Worked example: Poisson's ratio and minimum optical phonon frequency of crystals of four elements

The table holds calculated Poisson's ratio and minimum optical phonon frequency for 10 crystals of four elements. The method was PET-OMAD-S, and the program was UPET.

| crystal | structure | Poisson's ratio | min. optical phonon at Γ (cm⁻¹) |
|---|---|---|---|
| HgPtTeSe | P4/mmm | 0.39 | 23 |
| Si2GeSnC2 | I-4m2 | 0.26 | 133 |
| CsPbI2Cl | Pmmm | 0.38 | −40 |
| Y2Sc2GaN5 | R3m | 0.29 | 79 |
| Sn6Te2Se3S | Pm | 0.29 | 16 |
| Mg2Zn3Hg3S8 | P3m1 | 0.36 | 18 |
| Hf2NbCN2 | P3m1 | 0.24 | 104 |
| Al3PtRhIr | P4mm | 0.33 | 65 |
| ScAl2InN4 | R3m | 0.25 | 118 |
| SnPbTeS | R3m | 0.29 | 43 |

HgPtTeSe has the highest Poisson's ratio in the table, 0.39. The lowest Poisson's ratio belongs to Hf2NbCN2, with 0.24. Sort the crystals by Poisson's ratio. The minimum optical phonon frequency then mostly falls. So a higher Poisson's ratio tends to mean a lower minimum optical phonon frequency. The trend has exceptions. One is HgPtTeSe. Its Poisson's ratio is 0.39, above the 0.29 of Sn6Te2Se3S. But its minimum optical phonon frequency, 23 cm⁻¹, is higher than the 16 cm⁻¹ of Sn6Te2Se3S. On average, the Poisson's ratio is 0.26 for the crystals that contain nitrogen, of which there are 3. It is 0.33 for the rest.

Negative entries in the phonon table are not negative frequencies. They stand for imaginary frequencies. An imaginary frequency shows that the structure is not stable in this form.